### Results for point defects in crystals that contain carbon: change in volume per atom and distance to the site's neighbours

This table gives calculated values of the change in volume per atom and distance to the site's neighbours for 13 point defects in crystals that contain carbon. All calculations were carried out with SevenNet-l3i5 in SevenNet.

| crystal | crystal structure | defect | change in volume (%) | mean distance to neighbours (Å) |
|---|---|---|---|---|
| WSiC2 | P3m1 | Ta-doped, cell of 32 atoms | 1.113 | 2.0998 |
| ZrTiCN | P4/mmm | Nb-doped, cell of 32 atoms | 0.423 | 2.2979 |
| Ge7C | P-43m | N-doped, cell of 32 atoms | -0.038 | 2.0313 |
| MoSi4C5 | P3m1 | B-doped, cell of 40 atoms | -1.845 | 1.7504 |
| Nb3AlC2 | P6_3/mmc | 25% Ga | -0.081 | 3.0048 |
| VSi5C6 | P-4m2 | 20% Sb | 8.654 | 2.1606 |
| SiC | zinc blende | Bi-doped, cell of 32 atoms | 4.167 | 2.2199 |
| NbC | I4/mmm | Ta-doped, −0.8% biaxial strain in the (001) plane, cell of 32 atoms | -0.025 | 2.2139 |
| Zr3CN2 | P-3m1 | 16.7% Ta | -2.204 | 2.1989 |
| HfTa2C3 | Immm | 6.67% B | 0.685 | 2.3013 |
| NaLi3C4 | Pmm2 | P-doped, cell of 32 atoms | 2.727 | 1.6189 |
| Ti8C5 | R-3m | F-doped, cell of 26 atoms | -0.670 | 2.2316 |
| TaNbCN | P3m1 | 25% Zr | 1.420 | 2.2928 |

Knowing the distance to the site's neighbours of a crystal in this table tells us little about its change in volume per atom. The distance to the site's neighbours hardly distinguishes VSi5C6 with 20% Sb from Zr3CN2 with 16.7% Ta, with 2.1606 Å against 2.1989 Å. The change in volume per atom, by contrast, is 8.654 % for VSi5C6 with 20% Sb and -2.204 % for Zr3CN2 with 16.7% Ta. The mean change in volume per atom is 3.022 % among the 4 crystals that contain silicon and 0.249 % among the remainder.